Effective hole mass, mean nearest-neighbour distance, effective electron mass and band gap in crystals of space group Cm that contain oxygen

I calculated the effective hole mass, mean nearest-neighbour distance, effective electron mass and band gap of 12 crystals of space group Cm that contain oxygen with PBE in VASP, and the table below lists the results.

| crystal | hole mass (mₑ) | mean nearest-neighbour distance (Å) | electron mass (mₑ) | band gap (eV) |
|---|---|---|---|---|
| Hf2Sn2S5O3 | 0.9 | 2.2105 | 0.3 | 0.3 |
| MgZn3Cd3O7 | 0.3 | 2.0581 | 0.1 | 0.3 |
| Mg2ZnCd3O6 | 0.6 | 2.0502 | 0.2 | 0.7 |
| ZnSn2O3 | 1.1 | 2.1404 | 0.8 | 1.1 |
| MnSiCO | 1.2 | 1.8576 | 1.7 | 1.2 |
| LuIn3O6 | 3.1 | 2.1164 | 0.2 | 1.5 |
| Nb2O5 | 2.0 | 1.9246 | 2.5 | 2.5 |
| Al2Ga2SiO8 | 3.7 | 1.8104 | 0.4 | 3.2 |
| MgZnAl4O8 | 4.0 | 1.9097 | 0.3 | 3.3 |
| LuY3O6 | 0.9 | 2.2492 | 0.8 | 4.2 |
| Sc2HfGeO7 | 3.3 | 1.8917 | 1.6 | 4.3 |
| Sc2HfSiO7 | 3.2 | 1.8346 | 2.2 | 4.4 |

The largest mean nearest-neighbour distance here belongs to LuY3O6, at 2.2492 Å. At the other end is Al2Ga2SiO8, with 1.8104 Å. I see the effective hole mass and the mean nearest-neighbour distance moving in opposite directions in most cases: a crystal with a larger effective hole mass usually has a smaller mean nearest-neighbour distance. ZnSn2O3 does not fit this: its effective hole mass is larger than that of Mg2ZnCd3O6 (1.1 mₑ against 0.6 mₑ), yet its mean nearest-neighbour distance is larger (2.1404 Å against 2.0502 Å). I expect these PBE band gaps to be smaller than measured ones, as is usual for this method.